In this example we look at 14 point defects in crystals that contain nickel. For each of them the table gives the density of states near the Fermi level and defect formation energy, all calculated with PBEsol using the unnamed code.

```
crystal      crystal structure                                                                      defect  DOS within 0.4 eV of the Fermi level (states/eV per atom)  defect formation energy (eV)
AlTlNi6N2               P4/mmm                                            B interstitial, cell of 41 atoms                                                       0.48                          1.22
Al4NiPt3                    R3  B interstitial, −0.5% biaxial strain in the (0001) plane, cell of 33 atoms                                                       0.20                          2.10
In2Ni6BiSb                Pmm2            Ni vacancy (next to 2 Bi, 3 In, 5 Ni and 1 Sb), cell of 29 atoms                                                       0.61                          0.57
FeNi                    P4/mmm                                            O interstitial, cell of 33 atoms                                                       0.84                          0.39
Al6Co3NiRu2               Pmmm                                            C interstitial, cell of 25 atoms                                                       0.46                          2.81
Ni3PtSi4                    Pm                                            C interstitial, cell of 33 atoms                                                       0.31                          2.87
Mg3Ni20B6                Fm-3m                           Mg-on-Ni antisite (3-fold site), cell of 29 atoms                                                       0.66                          0.97
TaCo3Ni3Mo                Amm2                           Ta-on-Co antisite (site 1 of 2), cell of 32 atoms                                                       0.82                          1.46
Al5Co2Ni3                 Cmmm                 Ni-on-Al antisite (next to 6 Co and 2 Ni), cell of 40 atoms                                                       0.56                          1.45
CoNiSi4                 P4/mmm                                                Ni vacancy, cell of 23 atoms                                                       0.24                          2.73
Ni4CuAuSn2                R-3m            Ni vacancy (next to 1 Au, 3 Cu, 6 Ni and 4 Sn), cell of 31 atoms                                                       0.52                          0.07
Ni3Pd2PtSi3               Amm2                                                Pd vacancy, cell of 35 atoms                                                       0.26                          1.81
FeNi6Pt                  Fm-3m                                         Ni-on-Pt antisite, cell of 32 atoms                                                       1.17                          0.32
FeNiP                    P-62m                                         Ni-on-Fe antisite, cell of 27 atoms                                                       0.58                         -0.11
```

Reading down the column, we find that the density of states near the Fermi level is highest for the Ni-on-Pt antisite in FeNi6Pt, at 1.17 states/eV per atom, and lowest for the B interstitial in Al4NiPt3, at 0.20 states/eV per atom. The defect formation energy and the density of states near the Fermi level generally move in opposite directions here: where the defect formation energy is higher, the density of states near the Fermi level is usually lower. An exception can be found in the Ta-on-Co antisite in TaCo3Ni3Mo and the Ni vacancy in Ni4CuAuSn2. With 1.46 eV, the Ta-on-Co antisite in TaCo3Ni3Mo has a higher defect formation energy than the Ni vacancy in Ni4CuAuSn2 with 0.07 eV, yet its density of states near the Fermi level (0.82 states/eV per atom) is higher than the density of states near the Fermi level of the Ni vacancy in Ni4CuAuSn2 (0.52 states/eV per atom). It can also help to split the table into groups. The 3 crystals that contain iron have a mean density of states near the Fermi level of 0.86 states/eV per atom, while the rest have a mean of 0.47 states/eV per atom. The defects considered are neutral, and each energy is given for atoms that are exchanged with the pure elements.